The table lists the density and mean nearest-neighbour distance of 12 crystals that contain yttrium, calculated with PET-OMat-S in UPET. Mean atomic mass: computed from the formula, independent of the calculations. Calculations of this kind do not show whether all of these crystals can be made. Some of them exist only on paper.

```json
[
  {"crystal": "YCoIr4", "structure": "Cmmm", "mean atomic mass (u)": 153, "density (g/cm³)": 15.3, "mean nearest-neighbour distance (Å)": 2.5938},
  {"crystal": "YTaO4", "structure": "P-4m2", "mean atomic mass (u)": 56, "density (g/cm³)": 7.9, "mean nearest-neighbour distance (Å)": 2.1058},
  {"crystal": "Y3Ni13B2", "structure": "P6/mmm", "mean atomic mass (u)": 58, "density (g/cm³)": 7.6, "mean nearest-neighbour distance (Å)": 2.3243},
  {"crystal": "YNb", "structure": "R-3m", "mean atomic mass (u)": 91, "density (g/cm³)": 6.5, "mean nearest-neighbour distance (Å)": 3.2050},
  {"crystal": "La3YAl4O12", "structure": "Im-3m", "mean atomic mass (u)": 40, "density (g/cm³)": 6.2, "mean nearest-neighbour distance (Å)": 2.0488},
  {"crystal": "Y2MnFeO6", "structure": "Fm-3m", "mean atomic mass (u)": 38, "density (g/cm³)": 5.8, "mean nearest-neighbour distance (Å)": 2.0604},
  {"crystal": "Y3Ru", "structure": "Pnma", "mean atomic mass (u)": 92, "density (g/cm³)": 5.7, "mean nearest-neighbour distance (Å)": 2.7945},
  {"crystal": "LuYSi2O7", "structure": "C2", "mean atomic mass (u)": 39, "density (g/cm³)": 5.0, "mean nearest-neighbour distance (Å)": 1.7499},
  {"crystal": "Y2Mn2N3Cl3", "structure": "P-6m2", "mean atomic mass (u)": 44, "density (g/cm³)": 4.0, "mean nearest-neighbour distance (Å)": 2.2645},
  {"crystal": "Y2Al5BN8", "structure": "P3m1", "mean atomic mass (u)": 27, "density (g/cm³)": 3.8, "mean nearest-neighbour distance (Å)": 1.8833},
  {"crystal": "Y2Si", "structure": "R-3m", "mean atomic mass (u)": 69, "density (g/cm³)": 3.8, "mean nearest-neighbour distance (Å)": 2.8358},
  {"crystal": "Cs2NaYCl6", "structure": "Fm-3m", "mean atomic mass (u)": 59, "density (g/cm³)": 3.0, "mean nearest-neighbour distance (Å)": 2.9008}
]
```

The table shows a broad positive relation between mean nearest-neighbour distance and mean atomic mass: a larger mean nearest-neighbour distance usually accompanies a higher mean atomic mass. A deviation: Cs2NaYCl6 has mean nearest-neighbour distance 2.9008 Å and mean atomic mass 59 u, while YCoIr4 has mean nearest-neighbour distance 2.5938 Å and mean atomic mass 153 u. Although the mean nearest-neighbour distance of Cs2NaYCl6 is larger, its mean atomic mass is lower. Extremes of mean nearest-neighbour distance: maximum 3.2050 Å (YNb), minimum 1.7499 Å (LuYSi2O7).